The table below lists the density and formation energy of 13 crystals that contain gallium, all calculated with PET-OMat-S in UPET 0.3.1.

```
crystal           structure  density (g/cm³)  formation energy (eV/atom)
Al2Ga5InSb2P6          Fmm2             4.16                     −0.3331
Al2GaIn                  Pm             4.90                      0.1155
LuYSc8Ga2N12           C2/m             5.47                     −1.5638
Ga5B2N7                 R3m             5.51                     −0.4222
Ga2In2Te3Se            Fmm2             5.68                     −0.3526
GaInAsN                Pmm2             5.83                     −0.0077
AlGaIn2N4              Aem2             5.91                     −0.4410
GaN             zinc blende             5.91                     −0.5160
ZnGaHgP2               P2/m             6.78                      0.1127
GaN               NiAs type             6.94                      0.0863
Ga3InBi2N6             P31m             7.45                      0.1735
Zr4Hf8AlGa3            Fmm2            10.09                     −0.1501
NbGaPt         half-Heusler            10.58                     −0.5908
```

In this set, Al2Ga5InSb2P6 has the lowest density, at 4.16 g/cm³, and NbGaPt the highest density, at 10.58 g/cm³. The table shows no clear relationship between the density and the formation energy. LuYSc8Ga2N12 and Ga5B2N7 have almost the same density (5.47 g/cm³ and 5.51 g/cm³), but their formation energy differs clearly: −1.5638 eV/atom against −0.4222 eV/atom. The mean density is 5.66 g/cm³ for the 6 crystals that contain indium and 7.33 g/cm³ for all the others.

Some of these crystals exist only on paper, and calculations like these do not show which of them can be made.